The following values of mean nearest-neighbour distance and density of states near the Fermi level were computed for 11 crystals of space group R-3m. All calculations were performed with PBEsol in Quantum ESPRESSO 7.5.

```
crystal,mean nearest-neighbour distance (Å),DOS within 0.2 eV of the Fermi level (states/eV per atom)
LiAl2CuPd4,2.58,0.4
Hf5As4C,2.57,0.4
Sc,3.17,1.8
ScAlGeO,2.12,0.1
SnPb,3.41,0.5
GaAlSb2,2.84,0.5
Ti4CN3,2.11,0.4
ZrHfN2,2.25,0.3
TaAlC2,2.17,0.2
Al2Ni2Ag,2.49,0.5
Ag2SeS,2.62,0.5
```

Of the crystals listed, SnPb has the largest mean nearest-neighbour distance (3.41 Å), while Ti4CN3 has the smallest mean nearest-neighbour distance (2.11 Å). Crystals with a higher density of states near the Fermi level are generally found to have a larger mean nearest-neighbour distance as well, although the trend is not followed in every case. The trend does not hold for Ti4CN3 and ZrHfN2: although Ti4CN3 has the higher density of states near the Fermi level of the two (0.4 states/eV per atom against 0.3 states/eV per atom), its mean nearest-neighbour distance of 2.11 Å is smaller than the 2.25 Å of ZrHfN2. Another case of this kind is found when Al2Ni2Ag is compared with LiAl2CuPd4. The higher density of states near the Fermi level belongs to Al2Ni2Ag (0.5 states/eV per atom versus 0.4 states/eV per atom), but a mean nearest-neighbour distance of 2.49 Å is obtained for it, which is smaller than the 2.58 Å of LiAl2CuPd4.